# Computed minimum direct gap and surface energy, films with (100) faces

We calculate the minimum direct gap and surface energy of 8 films with (100) faces with LDA, using GPAW, and collect the results in the table below.

| crystal | crystal structure | film | minimum direct gap (eV) | surface energy (J/m²) |
|---|---|---|---|---|
| RbGaF4(100) | I-4m2 | 11.1 Å | 5.0 | 0.078 |
| GaAlP2(100) | Pmn2_1 | 5.8 Å | 1.4 | 1.003 |
| HfGeO4(100) | Cmmm | 12.9 Å | 1.2 | 1.205 |
| Si2Ge2SnC(100) | Imm2 | 3.8 Å | 1.2 | 1.000 |
| ZnHg4Te5(100) | Imm2 | 6.7 Å | 0.9 | 0.308 |
| Si2GeC(100) | Pmn2_1 | 8.4 Å | 0.7 | 1.310 |
| MgZn2O3(100) | C2/m | 8.9 Å | 0.5 | 2.053 |
| Mg3Zn2O5(100) | C2/m | 17.1 Å | 0.1 | 2.827 |

Crystals with a higher surface energy mostly have a smaller minimum direct gap. Compare GaAlP2(100) with ZnHg4Te5(100): GaAlP2(100) has the higher surface energy, 1.003 J/m² against 0.308 J/m², while its minimum direct gap of 1.4 eV is larger than the 0.9 eV of ZnHg4Te5(100).

The minimum direct gap ranges from 0.1 eV for Mg3Zn2O5(100) to 5.0 eV for RbGaF4(100). The 3 crystals that contain zinc have a mean minimum direct gap of 0.5 eV, the others one of 1.9 eV.